Using VASP at the r2SCAN level, I obtained the change in volume per atom, maximum gap near the Fermi level, maximum atomic spin moment and distance to the site's neighbours for 8 point defects in crystals that contain magnesium, as tabulated below.

| crystal | crystal structure | defect | change in volume (%) | max. gap near the Fermi level (eV) | max. spin moment of an atom (μB) | mean distance to neighbours (Å) |
|---|---|---|---|---|---|---|
| MgZnO2 | I-42d | 25% Li, +0.75% biaxial strain in the (001) plane | -1.10 | 2.998 | 0.1 | 1.9950 |
| Mg3Te2Se | I-4m2 | 6.67% Mn | -0.32 | 2.577 | 4.4 | 2.6623 |
| Mg4Te3Se | P-4m2 | P-doped, cell of 32 atoms | -0.31 | 1.987 | 0.3 | 2.5770 |
| CsMgCl3 | P6_3/mmc | S-doped, cell of 30 atoms | 0.49 | 4.042 | 0.5 | 2.5307 |
| KNaMg2F6 | P4/mmm | 8.33% O | 1.16 | 5.484 | 0.7 | 1.9892 |
| MgZn2O3 | Imm2 | 25% Mn | 1.86 | 0.696 | 4.4 | 2.0403 |
| Mg6ZnO7 | C2/m | Sb-doped, cell of 42 atoms | 4.62 | 1.799 | 0.2 | 2.3396 |
| KMgF3 | cubic perovskite | 25% Bi | 15.03 | 3.925 | 0.5 | 2.3512 |

- In terms of distance to the site's neighbours, Mg3Te2Se with 6.67% Mn (2.6623 Å) and KNaMg2F6 with 8.33% O (1.9892 Å) mark the two ends of the set.
- The maximum gap near the Fermi level does not follow the distance to the site's neighbours in any clear way here.
- The mean distance to the site's neighbours is 2.1250 Å for the 3 crystals that contain oxygen and 2.4221 Å for those that do not.
- I find a similar distance to the site's neighbours for Sb-doped Mg6ZnO7 and KMgF3 with 25% Bi, 2.3396 Å against 2.3512 Å, while the maximum gap near the Fermi level separates them clearly, 1.799 eV against 3.925 eV.